# Data for films with (11-20) faces: density of states near the Fermi level and work function

The 6 films with (11-20) faces below are listed with their density of states near the Fermi level and work function, computed by optB86b-vdW in VASP. All calculations use structures previously relaxed with r2SCAN.

| crystal | crystal structure | film | DOS within 0.2 eV of the Fermi level (states/eV per atom) | work function (eV) |
|---|---|---|---|---|
| Hf2AlN(11-20) | P6_3/mmc | 7.9 Å | 0.61 | 3.560 |
| TaNbC(11-20) | P3m1 | 6.2 Å | 0.94 | 3.752 |
| Sc3S2(11-20) | R-3m | 7.1 Å | 0.97 | 3.314 |
| MoB2(11-20) | P6/mmm | 6.0 Å | 0.52 | 5.471 |
| Ca2N(11-20) | R-3m | 8.9 Å | 0.35 | 2.564 |
| ThCu2(11-20) | P6/mmm | 10.8 Å | 0.88 | 3.861 |

The work function does not follow the density of states near the Fermi level in any consistent way here.